**Crystals that contain yttrium: shear modulus and volume per atom**

I calculated the shear modulus and volume per atom of 8 crystals that contain yttrium with PBE, using VASP, and the table lists the results.

| crystal | structure | shear modulus (GPa) | volume per atom (Å³) |
|---|---|---|---|
| Y2MgTe4 | P-6m2 | 4.7 | 40.790 |
| CaY | CsCl type | 12.6 | 35.759 |
| YIn3 | Cu3Au type | 25.2 | 25.183 |
| YZn2Cu | Heusler | 16.7 | 17.488 |
| YScN2 | I4_1/amd | 119.2 | 13.184 |
| YScInN3 | P-3m1 | 107.1 | 13.085 |
| YSc2N3 | P-3m1 | 136.7 | 12.582 |
| YScAlN3 | C2/c | 101.6 | 11.772 |

Where one crystal has a higher shear modulus than another, its volume per atom is usually smaller. The volume per atom of YScN2 is larger than that of YScAlN3 (13.184 Å³ against 11.772 Å³), even though YScN2 has the higher shear modulus (119.2 GPa against 101.6 GPa). The shear modulus ranges from 4.7 GPa for Y2MgTe4 to 136.7 GPa for YSc2N3.